### Films with (0001) faces that contain nitrogen compared by ionisation energy, mean nearest-neighbour distance and minimum direct gap

For 8 films with (0001) faces that contain nitrogen, the ionisation energy, mean nearest-neighbour distance and minimum direct gap were calculated with PBEsol, using Quantum ESPRESSO, and the results are collected in the following table.

```
crystal           crystal structure                    film  ionisation energy (eV)  mean nearest-neighbour distance (Å)  minimum direct gap (eV)
Ba9Al2GaN9(0001)                  –  8 Å, Al at the surface                     2.9                               2.2068                     0.76
Si15P2N18(0001)                   –   7 Å, P at the surface                     5.8                               1.7129                     1.75
Ba3GaN3(0001)                     –  8 Å, Ga at the surface                     3.0                               2.2332                     0.74
Ba9Sc2GaN9(0001)                  –  8 Å, Sc at the surface                     2.4                               2.2911                     0.70
Si3N4(0001)                       –   7 Å, N at the surface                     5.8                               1.6809                     1.93
Sr3AlN3(0001)                P6_3/m                   8.0 Å                     3.4                               2.1564                     0.63
Sr3CrN3(0001)                P6_3/m                  10.4 Å                     2.5                               2.0906                     0.30
Ba9GaIn2N9(0001)                  –  8 Å, In at the surface                     3.1                               2.3232                     0.80
```

In general, the ionisation energy increases with the minimum direct gap, although the correspondence is not strict. Ba9Al2GaN9(0001) departs from this trend. Its minimum direct gap is larger than that of Sr3AlN3(0001) (0.76 eV against 0.63 eV), yet its ionisation energy is lower (2.9 eV against 3.4 eV). The minimum direct gap ranges from 0.30 eV for Sr3CrN3(0001) to 1.93 eV for Si3N4(0001).